The table below lists the density of states near the Fermi level and work function of 6 films that contain niobium, all calculated with r2SCAN in VASP 6.6.1.

```
crystal        crystal structure                     film  DOS within 0.2 eV of the Fermi level (states/eV per atom)  work function (eV)
NbVC(11-20)                 P3m1                    7.5 Å                                                      0.675               3.383
Hf3Nb2C5(001)                  –  12 Å, Nb at the surface                                                      0.176               3.564
NbVCO(11-20)                 R3m                    7.6 Å                                                      0.628               3.691
TiNbCu2(110)                P4mm                    4.4 Å                                                      1.024               4.206
MgNbPt2(110)              P4/mmm                    4.0 Å                                                      0.742               4.332
NbNi4P2(001)            P4_2/mnm                    3.5 Å                                                      0.788               4.731
```

The work function and the density of states near the Fermi level tend to move together. A larger work function usually comes with a higher density of states near the Fermi level, but not in every case. One exception is Hf3Nb2C5(001) compared with NbVC(11-20). Although the work function of Hf3Nb2C5(001) is larger, at 3.564 eV against 3.383 eV, its density of states near the Fermi level of 0.176 states/eV per atom is lower than the 0.675 states/eV per atom of NbVC(11-20). The mean density of states near the Fermi level is 0.493 states/eV per atom for the 3 crystals that contain carbon and 0.851 states/eV per atom for all the others.